# Calculated lattice parameter c, elastic constant C13 and density of states near the Fermi level of crystals with the hcp structure

This table reports calculated lattice parameter c, elastic constant C13 and density of states near the Fermi level for 9 crystals with the hcp structure. The calculations were made with PBE in VASP.

| crystal | c (Å) | C13 (GPa) | DOS within 0.2 eV of the Fermi level (states/eV per atom) |
|---|---|---|---|
| Pd | 4.630 | 120 | 2.449 |
| Sc | 5.162 | 28 | 2.021 |
| Au | 4.873 | 111 | 0.304 |
| Ni | 4.088 | 123 | 2.075 |
| Os | 4.347 | 226 | 0.602 |
| Li | 4.979 | 5 | 0.490 |
| Zr | 5.185 | 66 | 1.016 |
| Cu | 4.233 | 86 | 0.329 |
| Co | 4.027 | 116 | 0.897 |

Os has the highest elastic constant C13 in the table, at 226 GPa, while Li has the lowest, at 5 GPa. Where one crystal has a larger lattice parameter c than another, its elastic constant C13 is in most cases lower. Os does not fit this tendency: its lattice parameter c is larger than that of Co (4.347 Å against 4.027 Å), yet its elastic constant C13 is higher (226 GPa against 116 GPa).